The table below lists the calculated volume per atom and band gap of 8 crystals of space group Fm-3m, obtained with AM05 in Quantum ESPRESSO 7.5.

| crystal | volume per atom (Å³) | band gap (eV) |
|---|---|---|
| AgW3 | 15.85 | 0.0 |
| FeW3 | 14.53 | 0.0 |
| NiW3 | 14.47 | 0.0 |
| CoW3 | 14.43 | 0.0 |
| Ba2ZrSnO6 | 14.33 | 4.1 |
| Ba2TiPbO6 | 14.10 | 1.4 |
| Ba2ZrTiO6 | 13.59 | 2.4 |
| BaSrTi2O6 | 12.28 | 1.8 |

Band gap and volume per atom tend to move in opposite directions here, a larger band gap mostly coming with a smaller volume per atom. Compare Ba2ZrSnO6 with BaSrTi2O6. With 4.1 eV against 1.8 eV, Ba2ZrSnO6 has the larger band gap, and still its volume per atom is larger: 14.33 Å³ against 12.28 Å³.